# Fermi velocities for a set of crystals that contain tungsten

Below are Fermi velocities for 11 crystals that contain tungsten, as obtained from calculations with r2SCAN in VASP 6.6.1. Relaxation of the structures had been done separately with PBEsol. Unlike the other columns, the mean atomic mass does not come from the calculations but from the formula.

| crystal | structure | mean atomic mass (u) | mean Fermi velocity (×10⁵ m/s) |
|---|---|---|---|
| AlWCN | P3m1 | 59.2 | 4.118 |
| AlWN2 | P3m1 | 59.7 | 2.447 |
| WS3 | ReO3 type | 70.0 | 5.575 |
| WMoN2 | P4/mmm | 77.0 | 5.739 |
| WMoN | R3m | 97.9 | 4.131 |
| WGe2 | I4/mmm | 109.7 | 4.736 |
| NbWMo | P3m1 | 124.2 | 8.014 |
| WMo | Cmmm | 139.9 | 8.254 |
| VW3 | Cmmm | 150.6 | 6.010 |
| W3Mo | Immm | 161.9 | 7.983 |
| TaW | P2_1/m | 182.4 | 5.629 |

A higher Fermi velocity mostly goes with a higher mean atomic mass in this table. Compared with TaW, NbWMo has a higher Fermi velocity (8.014 ×10⁵ m/s against 5.629 ×10⁵ m/s) but a lower mean atomic mass (124.2 u against 182.4 u), contrary to the tendency. WMo has the highest Fermi velocity, at 8.254 ×10⁵ m/s. AlWN2 has the lowest, at 2.447 ×10⁵ m/s. Of the crystals listed, 4 contain nitrogen. Their mean Fermi velocity is 4.109 ×10⁵ m/s, against 6.600 ×10⁵ m/s for the others.